## Results for point defects in crystals that contain oxygen: outward shift of the neighbours and maximum shift of a host atom

For each of 9 point defects in crystals that contain oxygen, we calculated the outward shift of the neighbours and maximum shift of a host atom with PET-OMat-S, using UPET 0.3.1, and the results are collected in the table below.

| crystal | crystal structure | defect | mean outward shift of neighbours (Å) | max. shift of a host atom (Å) |
|---|---|---|---|---|
| MgZnO2 | R-3m | Zn-on-Mg antisite, cell of 28 atoms | 0.0 | 0.029 |
| SrHfFe2O6 | R3 | Sr vacancy, cell of 39 atoms | 0.1 | 0.134 |
| HfWO5 | Pmma | W-on-Hf antisite, cell of 28 atoms | -0.1 | 0.166 |
| K2NiO2 | I4/mmm | K vacancy, −1% biaxial strain in the (001) plane, cell of 24 atoms | 0.2 | 0.174 |
| NiCO3 | R-3c | Ni vacancy, cell of 29 atoms | 0.1 | 0.183 |
| Li2ZrMoO6 | R3 | Zr-on-Mo antisite, cell of 40 atoms | 0.1 | 0.206 |
| AlGa2InO6 | R3 | In-on-Al antisite, cell of 40 atoms | 0.2 | 0.227 |
| LaYAl2O6 | R32 | Y vacancy, cell of 39 atoms | 0.2 | 0.244 |
| MgZn3O4 | P3m1 | Zn vacancy (site 4 of 6), cell of 47 atoms | 0.3 | 0.339 |

If you sort the table by maximum shift of a host atom, you will find that a larger maximum shift of a host atom generally means a larger outward shift of the neighbours. One exception is worth pointing out: the Zr-on-Mo antisite in Li2ZrMoO6 has a larger maximum shift of a host atom than the K vacancy in K2NiO2 (0.206 Å against 0.174 Å), but its outward shift of the neighbours is smaller, 0.1 Å compared with 0.2 Å. The Zn vacancy in MgZn3O4 stands out with the largest maximum shift of a host atom in the table (0.339 Å), while the smallest maximum shift of a host atom belongs to the Zn-on-Mg antisite in MgZnO2 (0.029 Å).